# Computed outward shift of the neighbours, maximum shift of a host atom and defect formation energy of selected point defects in crystals that contain zinc

The outward shift of the neighbours, maximum shift of a host atom and defect formation energy of 11 point defects in crystals that contain zinc were computed with the unnamed code, using PBEsol, and are shown in the following table.

| crystal | crystal structure | defect | mean outward shift of neighbours (Å) | max. shift of a host atom (Å) | defect formation energy (eV) |
|---|---|---|---|---|---|
| Zn2CdHg2Te5 | Imm2 | Te vacancy (next to 4 Zn), cell of 29 atoms | -0.065 | 1.6 | 3.07 |
| Zn5Te3S2 | R3m | Zn-on-Te antisite (site 3 of 3), cell of 30 atoms | -0.169 | 0.8 | 3.09 |
| Zn2InCuSe4 | I-42m | Cu-on-Se antisite, cell of 32 atoms | -0.037 | 0.5 | 3.55 |
| Zn3Ga2Se6 | R3 | Ga vacancy (site 1 of 2), cell of 43 atoms | -0.244 | 0.3 | 4.13 |
| ZnIn2Se4 | I-4 | Zn vacancy, −1% biaxial strain in the (001) plane, cell of 34 atoms | -0.246 | 0.3 | 3.20 |
| LiZn3CdPt3 | P-4m2 | Zn vacancy (next to 2 Cd, 2 Li, 6 Pt and 2 Zn), cell of 31 atoms | -0.036 | 0.2 | 1.78 |
| ZnHg2Te3 | Cm | Zn vacancy (site 1 of 2), cell of 23 atoms | -0.176 | 0.2 | 1.74 |
| ZnCd3S4 | P-42m | Cd vacancy (site 2 of 2), −0.5% biaxial strain in the (001) plane, cell of 31 atoms | -0.143 | 0.2 | 3.91 |
| ZnCuAgPt | Pmm2 | Ag-on-Zn antisite, cell of 32 atoms | 0.028 | 0.1 | 0.46 |
| Zn2Cd3O5 | R-3m | Cd-on-Zn antisite, cell of 30 atoms | 0.121 | 0.1 | 0.62 |
| Mg3MnZn2O6 | P3m1 | Mg-on-Zn antisite (site 2 of 2), cell of 36 atoms | -0.002 | 0.0 | -2.39 |

The largest outward shift of the neighbours in the table belongs to the Cd-on-Zn antisite in Zn2Cd3O5, at 0.121 Å. The smallest belongs to the Zn vacancy in ZnIn2Se4, at -0.246 Å. In most cases, the crystals with a higher defect formation energy are those with a smaller outward shift of the neighbours. One exception is the Cu-on-Se antisite in Zn2InCuSe4. Its defect formation energy is higher than that of the Zn vacancy in ZnHg2Te3 (3.55 eV against 1.74 eV), and still its outward shift of the neighbours, at -0.037 Å, is larger than that of the Zn vacancy in ZnHg2Te3, at -0.176 Å. We also find the tendency broken for the Cd vacancy in ZnCd3S4 relative to the Zn vacancy in ZnIn2Se4. Even though the defect formation energy of the Cd vacancy in ZnCd3S4 is higher (3.91 eV, against 3.20 eV for the Zn vacancy in ZnIn2Se4), the computed outward shift of the neighbours of the Cd vacancy in ZnCd3S4, -0.143 Å, is larger than the -0.246 Å obtained for the Zn vacancy in ZnIn2Se4. If we separate the 3 crystals that contain selenium from the rest, their mean outward shift of the neighbours is -0.176 Å, against -0.055 Å for the rest.

For the defects, two conventions apply: they are neutral, and atoms are exchanged with the pure elements.